Calculated elastic constant C13 and lattice parameter a: crystals of space group I-42m that contain sulfur

The elastic constant C13 and lattice parameter a in the following table are calculated values. They were obtained with PET-OMat-S in UPET for 15 crystals of space group I-42m that contain sulfur.

```json
[
  {"crystal": "Zn2InCuS4", "C13 (GPa)": 56, "a (Å)": 5.51},
  {"crystal": "NaAlHg2S4", "C13 (GPa)": 40, "a (Å)": 6.14},
  {"crystal": "Mg2InCuS4", "C13 (GPa)": 51, "a (Å)": 5.65},
  {"crystal": "InCd2CuS4", "C13 (GPa)": 50, "a (Å)": 5.74},
  {"crystal": "MgCu2SiS4", "C13 (GPa)": 62, "a (Å)": 5.42},
  {"crystal": "AlCd2AgS4", "C13 (GPa)": 50, "a (Å)": 5.85},
  {"crystal": "AlAgHg2S4", "C13 (GPa)": 48, "a (Å)": 5.87},
  {"crystal": "NaAg2PS4", "C13 (GPa)": 33, "a (Å)": 6.17},
  {"crystal": "LiAg2PS4", "C13 (GPa)": 39, "a (Å)": 5.64},
  {"crystal": "Mg2AlCuS4", "C13 (GPa)": 54, "a (Å)": 5.51},
  {"crystal": "TiCdCu2S4", "C13 (GPa)": 63, "a (Å)": 5.53},
  {"crystal": "GaAgHg2S4", "C13 (GPa)": 47, "a (Å)": 5.88},
  {"crystal": "Li2Cu2MoS4", "C13 (GPa)": 35, "a (Å)": 5.66},
  {"crystal": "Zn2AlAgS4", "C13 (GPa)": 55, "a (Å)": 5.59},
  {"crystal": "Li2Cu2SnS4", "C13 (GPa)": 35, "a (Å)": 5.87}
]
```

On the whole, the elastic constant C13 falls as the lattice parameter a rises: where the lattice parameter a is larger, the elastic constant C13 is mostly lower. One exception is AlCd2AgS4, whose lattice parameter a of 5.85 Å is larger than the 5.64 Å of LiAg2PS4, whilst its elastic constant C13, 50 GPa, is higher than 39 GPa. With 6.17 Å, the lattice parameter a of NaAg2PS4 is the largest in this table. The lattice parameter a of MgCu2SiS4, 5.42 Å, is the smallest. If you split the table into the 3 crystals that contain mercury and the rest, the mean lattice parameter a is 5.96 Å for the first group and 5.68 Å for the second.